**Longitudinal speed of sound, bulk modulus and shear modulus across crystals that contain tellurium**

For 14 crystals that contain tellurium, longitudinal speed of sound, bulk modulus and shear modulus were calculated with Stillinger-Weber using LAMMPS 22 Jul 2025. The results are tabulated below.

```
crystal        structure  longitudinal speed of sound (km/s)  bulk modulus (GPa)  shear modulus (GPa)
Hg4Te3S             Pmm2                                 2.9               47.34                15.08
ZnHg2Te3           I-4m2                                 3.0               45.63                15.85
Cd4Hg2Te3Se3        P3m1                                 3.4               47.13                21.31
Cd2HgTe2S           Imm2                                 3.4               48.06                21.04
ZnCd2Te3            Imm2                                 3.5               45.69                19.94
Cd2HgTeSeS            C2                                 3.6               50.48                23.81
ZnCd3Te2SeS           Cm                                 4.0               53.64                26.21
Zn2Cd3Te2Se2S         Cm                                 4.1               57.75                26.71
Cd8TeSe4S3           R3m                                 4.2               54.68                32.43
Cd4TeS3             Pmm2                                 4.4               55.97                33.72
ZnCd2TeS2           Imm2                                 4.6               64.51                32.85
ZnCd3TeS3            R3m                                 4.6               61.58                34.01
Zn2TeSe              R3m                                 4.7               78.23                32.74
Zn8Te4SeS3         I-4m2                                 5.1               85.74                33.41
```

- The bulk modulus and the longitudinal speed of sound largely follow each other: a higher bulk modulus usually comes with a higher longitudinal speed of sound.
- An exception: the bulk modulus of Hg4Te3S is higher than that of ZnCd2Te3 (47.34 GPa against 45.69 GPa), whereas its longitudinal speed of sound is lower (2.9 km/s against 3.5 km/s).
- The highest bulk modulus is found for Zn8Te4SeS3 and the lowest bulk modulus for ZnHg2Te3, at 85.74 GPa and 45.63 GPa.
- Of the crystals listed, 5 contain mercury. Their mean bulk modulus is 47.73 GPa, compared with 61.98 GPa for the others.